### Calculated values of distance to the site's neighbours and change in volume per atom, point defects in crystals that contain bromine

The following 14 point defects in crystals that contain bromine were calculated with PBEsol in the unnamed code. The table gives their distance to the site's neighbours and change in volume per atom.

| crystal | crystal structure | defect | mean distance to neighbours (Å) | change in volume (%) |
|---|---|---|---|---|
| Li6BrClO2 | P4/mmm | Mg-doped, cell of 30 atoms | 1.9762 | 4.814 |
| Ac2BrClO2 | P4mm | Se-doped, cell of 24 atoms | 3.6119 | 0.985 |
| Cs2PtIBr3 | Amm2 | Te-doped, cell of 28 atoms | 2.5213 | 0.375 |
| K4Br3Cl | Im-3m | O-doped, cell of 32 atoms | 3.2139 | -2.042 |
| Cd2H2BrClO2 | P3m1 | 25% S | 2.7296 | -0.695 |
| LaBr2Cl | Pm | 25% Ca | 3.0353 | 0.034 |
| GaAgBrN | R3m | Ge-doped, cell of 28 atoms | 1.9145 | 0.965 |
| Th2BrN2Cl | P2_1/m | Se-doped, cell of 24 atoms | 3.5016 | -1.108 |
| CuAgBr2 | P-4m2 | S-doped, cell of 32 atoms | 2.2595 | -1.779 |
| CdSbS2Br | C2/m | 16.7% Se | 2.6812 | -0.604 |
| Rb2IBrO6 | R3m | 4.17% N | 1.9095 | 0.448 |
| AlAuAsBr | Cc | Si-doped, cell of 32 atoms | 2.5792 | 0.095 |
| K2Na3Br5 | I4/mmm | Rb-doped, cell of 50 atoms | 3.2547 | 0.784 |
| AgBr | wurtzite | Cl-doped, cell of 48 atoms | 2.5601 | -0.526 |

Mg-doped Li6BrClO2 shows the largest change in volume per atom in the table (4.814 %). The smallest change in volume per atom belongs to O-doped K4Br3Cl (-2.042 %). Sorting by change in volume per atom does not produce any recognizable order in the distance to the site's neighbours. A mean change in volume per atom of 1.388 % is found for the 4 crystals that contain oxygen. The other crystals average -0.381 %.